This table contains calculated lattice parameter b and lattice parameter c for 9 crystals of space group P2_1/m that contain germanium. Method: LDA. Code: CP2K. The mean atomic mass is not a calculated result. It follows from the chemical formula.

| crystal | mean atomic mass (u) | b (Å) | c (Å) |
|---|---|---|---|
| Ge3P2N2 | 43.98 | 3.55 | 8.8667 |
| GeSnO4 | 42.56 | 3.80 | 9.6744 |
| SiGe | 50.36 | 3.88 | 7.7627 |
| SiGeSn2 | 84.53 | 4.22 | 7.3016 |
| SiGe3 | 61.49 | 3.90 | 6.7435 |
| Ti2Ni2SiGe | 52.31 | 3.62 | 6.9370 |
| Ge2SiN4 | 32.77 | 2.99 | 7.8285 |
| Ge2SnN4 | 45.71 | 3.15 | 8.2388 |
| Ge3Sn | 84.15 | 4.07 | 7.1253 |

A higher mean atomic mass mostly goes with a larger lattice parameter b in these crystals. A deviation: Ge2SnN4 has mean atomic mass 45.71 u and lattice parameter b 3.15 Å, while GeSnO4 has mean atomic mass 42.56 u and lattice parameter b 3.80 Å. Although the mean atomic mass of Ge2SnN4 is higher, its lattice parameter b is smaller.